The table lists the formation energy, volume per atom and density of 13 crystals that contain tantalum. All values were calculated with PBE in GPAW 26.7.0.

| crystal | structure | formation energy (eV/atom) | volume per atom (Å³) | density (g/cm³) |
|---|---|---|---|---|
| TaNbW2 | C2/m | -0.0552 | 16.950 | 15.71 |
| Ta3Nb | Fm-3m | 0.0043 | 18.226 | 14.48 |
| Ta2NbN3 | R32 | -1.1480 | 10.912 | 12.60 |
| Ta2NbN3 | P-62c | -1.1477 | 10.912 | 12.60 |
| Ta4C5 | I4/m | -0.1875 | 12.126 | 11.93 |
| ZrTa2C3 | C2/m | -0.7889 | 11.730 | 11.54 |
| TaSiAs | P4/nmm | -0.5085 | 16.355 | 9.61 |
| TaNb2AsP2 | Cm | -0.8886 | 16.508 | 8.44 |
| SrYTaZnO6 | F-43m | -2.5725 | 12.811 | 6.73 |
| YTaSe4 | C2/c | -1.1024 | 25.137 | 6.45 |
| TaNbO5 | Cmcm | -2.6429 | 19.065 | 4.40 |
| K4TaSbO6 | P3 | -1.8485 | 17.778 | 4.32 |
| TaBe12 | I4/mmm | -0.1393 | 8.713 | 4.24 |

No consistent relation between the density and the volume per atom appears in this set. Mean atomic mass divided by volume per atom gives density. The units u/Å³ convert to g/cm³ by a factor of 1.6605. The largest volume per atom belongs to YTaSe4, at 25.137 Å³. The smallest volume per atom belongs to TaBe12, at 8.713 Å³. Same density, nearly: 4.32 g/cm³ for K4TaSbO6, 4.24 g/cm³ for TaBe12. The volume per atom, however, is 17.778 Å³ and 8.713 Å³.